Calculated maximum atomic spin moment and gap between filled and empty levels of point defects in crystals that contain chlorine

This table summarises the maximum atomic spin moment and gap between filled and empty levels of 9 point defects in crystals that contain chlorine. Each value comes from an r2SCAN+rVV10 calculation run in VASP 6.6.1. The geometries used here were obtained from an earlier relaxation with PBE+D3(BJ).

```
crystal    crystal structure                                                                               defect  max. spin moment of an atom (μB)  gap between filled and empty levels (eV)
AlCl3                   C2/m  Cl vacancy (site 2 of 2), +2.4% biaxial strain in the (001) plane, cell of 31 atoms                              0.09                                     1.533
ZrHfCl8                   P2                                                            S-doped, cell of 30 atoms                              0.51                                     1.393
ScCl3                    R-3                 Te-doped, +1.5% biaxial strain in the (0001) plane, cell of 32 atoms                              0.48                                     1.209
HfCl4                   P2/c                                           Cl vacancy (1-fold site), cell of 29 atoms                              0.39                                     1.021
HfNCl                   Pmmn                                                         Cl vacancy, cell of 23 atoms                              0.16                                     0.653
MnCl2               P4_2/nmc                                                         Mn vacancy, cell of 23 atoms                              4.42                                     0.575
MgCl2              CdI2 type                                                           Au-doped, cell of 27 atoms                              0.47                                     0.533
CrAlCl2O2               Pmm2                                                                                25% N                              2.64                                     0.139
Bi2BrClO2               Imma                                                           Pb-doped, cell of 24 atoms                              0.18                                     0.068
```

No clear trend links the maximum atomic spin moment to the gap between filled and empty levels across this set. In terms of gap between filled and empty levels, the extremes are the Cl vacancy in AlCl3 (1.533 eV) and Pb-doped Bi2BrClO2 (0.068 eV).